Crystals of space group R3m that contain selenium, with computed band gaps

For 9 crystals of space group R3m that contain selenium, the band gaps were calculated with HSE06+D3(BJ), using VASP, and the results are collected in the following table. All structures used here had been relaxed beforehand, with r2SCAN+D3(BJ). It should be kept in mind that the mean atomic mass depends only on the formula and is not a computed result.

| crystal | mean atomic mass (u) | band gap (eV) |
|---|---|---|
| SnSe2 | 92.22 | 0.0 |
| NbVSe4 | 76.62 | 0.0 |
| VSe2 | 69.63 | 0.0 |
| InSe | 96.90 | 1.2 |
| Bi2Se3 | 130.97 | 0.7 |
| TaSe2 | 112.96 | 0.0 |
| In2TeSe | 109.05 | 0.8 |
| InBi3Se6 | 121.56 | 1.0 |
| Al2TeSe | 65.13 | 1.7 |

The mean atomic mass and the band gap appear to vary independently of each other in this set.